The density of states near the Fermi level and Fermi velocity of 15 crystals that contain copper were computed with PBE in FLEUR MaX-R8.1. The table collects the results. Unlike the other columns, the mean atomic mass comes from the formula, not from the calculations.

```
crystal,mean atomic mass (u),DOS within 0.2 eV of the Fermi level (states/eV per atom),mean Fermi velocity (×10⁵ m/s)
Co3Cu (C2/m),60,1.014,2.8
CoCuRu2 (P-6m2),81,1.007,3.6
Co2Cu (I4/mmm),60,0.935,3.4
TaCu2Ru (P4/mmm),102,0.656,3.4
CuSnO2 (I4mm),54,0.600,2.9
NiCuHg2 (P4/mmm),131,0.502,6.5
MnGaCuPt (F-43m),96,0.476,6.0
NiCu2Sn (Heusler),76,0.449,7.2
MnAlInCu (P4mm),65,0.427,4.3
Cu2Pt (P-3m1),107,0.374,8.0
AlCu (P4/nmm),45,0.371,8.9
LuInCu2 (Heusler),104,0.357,7.2
CuSn (NiAs type),91,0.333,11.0
MgCu3 (Cmmm),54,0.305,9.3
AlCu3 (Fm-3m),54,0.274,11.6
```

At 1.014 states/eV per atom, the density of states near the Fermi level of Co3Cu is the highest in the set. The density of states near the Fermi level of AlCu3 is the lowest, at 0.274 states/eV per atom. The density of states near the Fermi level tends to be lower in crystals whose Fermi velocity is higher. An exception is CoCuRu2. Its Fermi velocity is higher than that of CuSnO2 (3.6 ×10⁵ m/s against 2.9 ×10⁵ m/s), but its density of states near the Fermi level is higher: 1.007 states/eV per atom against 0.600 states/eV per atom. The mean density of states near the Fermi level is 0.985 states/eV per atom over the 3 crystals that contain cobalt and 0.427 states/eV per atom over the remaining ones.